### Table of minimum direct gap, volume per atom and effective electron mass for crystals of three elements

Here we collect 10 crystals of three elements and list their minimum direct gap, volume per atom and effective electron mass. All values were calculated with PBE+D3(BJ), using GPAW 26.7.0.

```
crystal,structure,minimum direct gap (eV),volume per atom (Å³),electron mass (mₑ)
GaInSe2,Pm,0.476,26.935,0.09
Ga5InSe6,Cm,0.662,25.333,0.10
ZnCdTe2,P3m1,0.794,31.068,0.08
Cd4SeS3,P3m1,0.821,25.777,0.11
GeSnS4,P3m1,0.879,20.903,0.36
ZrIN,Pmmn,1.244,23.779,0.41
MgHgI4,P2_1/m,1.672,39.839,0.31
BaSnF4,P4/nmm,3.546,17.505,0.64
LaAlO3,cubic perovskite,3.626,10.916,0.56
AlH3O3,P2_1/c,5.638,7.274,0.43
```

If we sort the table by effective electron mass, BaSnF4 comes out on top with 0.64 mₑ and ZnCdTe2 at the bottom with 0.08 mₑ. A larger effective electron mass usually goes with a larger minimum direct gap in this table. This is a tendency, and it has exceptions. A counterexample is BaSnF4, which has a larger effective electron mass than AlH3O3 (0.64 mₑ against 0.43 mₑ) and still a minimum direct gap that is smaller (3.546 eV against 5.638 eV). The mean effective electron mass is 0.10 mₑ for the 3 crystals that contain selenium and 0.40 mₑ for all the others.